Maximum atomic spin moment, formation energy and volume per atom for crystals of four elements

For 12 crystals of four elements, the maximum atomic spin moment, formation energy and volume per atom were calculated with PBE in VASP. The values are given below. The mean atomic mass is not a calculated result. It follows from the formula.

\begin{tabular}{lrrrr}
\hline
crystal & max. spin moment of an atom (μB) & formation energy (eV/atom) & volume per atom (Å³) & mean atomic mass (u) \\
\hline
Li2MnCr3O8 (P6\_3mc) & 3.14 & -1.98 & 9.69 & 25.20 \\
LaFeNi8Ge4 (Fmm2) & 1.93 & -0.38 & 13.48 & 68.20 \\
Mg2Co5NiB2 (P4/mbm) & 0.77 & -0.15 & 10.64 & 42.36 \\
CdCuGe2O6 (R3) & 0.60 & -1.25 & 11.05 & 41.72 \\
KSr4Co10As10 (I4/m) & 0.44 & -0.56 & 18.61 & 69.13 \\
NaLaRu2O6 (P4/mmm) & 0.36 & -1.69 & 12.17 & 46.00 \\
Sr2TiTaSe6 (P4/mmm) & 0.14 & -1.16 & 26.10 & 87.79 \\
Zr6Ga6Ni16Ge (Fm-3m) & 0.00 & -0.55 & 13.72 & 68.19 \\
CaZnIn3Co (Cmcm) & 0.00 & -0.15 & 21.67 & 84.81 \\
Al3In6Co3Ge (P6\_3/mmc) & 0.00 & 0.05 & 18.00 & 78.41 \\
K2NiPbAs2 (Cmce) & 0.00 & -0.17 & 28.47 & 82.32 \\
La2Ni2Cu4P5 (I4/mmm) & 0.00 & -0.71 & 15.47 & 61.87 \\
\hline
\end{tabular}

Where the volume per atom is larger, the maximum atomic spin moment is mostly smaller. An exception is KSr4Co10As10: its volume per atom is larger than that of Zr6Ga6Ni16Ge (18.61 Å³ against 13.72 Å³), yet its maximum atomic spin moment is larger (0.44 μB against 0.00 μB). LaFeNi8Ge4 (volume per atom 13.48 Å³, maximum atomic spin moment 1.93 μB) and Zr6Ga6Ni16Ge (volume per atom 13.72 Å³, maximum atomic spin moment 0.00 μB) match in the one property but not in the other.